Formation energy, density, effective hole mass and effective electron mass of crystals of three elements

The table below lists the formation energy, density, effective hole mass and effective electron mass of 6 crystals of three elements, calculated with PBEsol in VASP.

| crystal | structure | formation energy (eV/atom) | density (g/cm³) | hole mass (mₑ) | electron mass (mₑ) |
|---|---|---|---|---|---|
| GaBiO3 | Cm | -1.6270 | 8.394 | 0.850 | 0.37 |
| Al5In2P7 | I-4m2 | -0.4564 | 3.169 | 0.313 | 0.36 |
| Sc7GaN8 | Pmm2 | -1.5556 | 3.712 | 2.275 | 1.85 |
| Ba3Bi2O6 | I4/mmm | -2.0696 | 7.284 | 0.193 | 0.59 |
| Hf2N2O | P-3m1 | -2.2502 | 11.525 | 0.307 | 0.51 |
| Be7HgTe8 | Pm | -0.2848 | 5.667 | 0.302 | 0.26 |

Start with the extremes: the density is highest for Hf2N2O, at 11.525 g/cm³, and lowest for Al5In2P7, at 3.169 g/cm³. There is a clear tendency in the table. Crystals whose formation energy is higher usually have a density that is lower. Not every pair follows this. For GaBiO3 and Ba3Bi2O6 the formation energy is -1.6270 eV/atom and -2.0696 eV/atom, and the density is 8.394 g/cm³ and 7.284 g/cm³, so GaBiO3 has the higher formation energy but the higher density. The 3 crystals that contain oxygen have a mean density of 9.068 g/cm³, the others one of 4.183 g/cm³.